Volume per atom and density computed for crystals that contain iridium

Calculations with SevenNet-l3i5 in SevenNet give the volume per atom and density of the 7 crystals that contain iridium shown in the table. Note on the columns: the mean atomic mass is obtained from the formula, not from the calculations.

```
crystal,structure,volume per atom (Å³),mean atomic mass (u),density (g/cm³)
Co2Ir,CdI2 type,12.5,103,13.747
MnIr,P4/mmm,13.0,124,15.810
AlNiIrRu,R3m,13.4,95,11.717
MgIr2Si,Heusler,13.7,109,13.192
IrRuSiGe,P4mm,13.9,99,11.746
Ir2Si3,P-3m1,15.1,94,10.279
IrAs2,P2_1/c,18.1,114,10.456
```

The volume per atom is largest for IrAs2 and smallest for Co2Ir, at 18.1 Å³ and 12.5 Å³ respectively. A larger volume per atom mostly goes with a lower density in this table. An exception: MnIr has a larger volume per atom than Co2Ir (13.0 Å³ and 12.5 Å³), but the density of MnIr, 15.810 g/cm³, is higher than that of Co2Ir, 13.747 g/cm³. Why is MnIr denser than Co2Ir despite its larger volume per atom? Its atoms are heavier on average (124 u against 103 u), and density is mean atomic mass over volume per atom.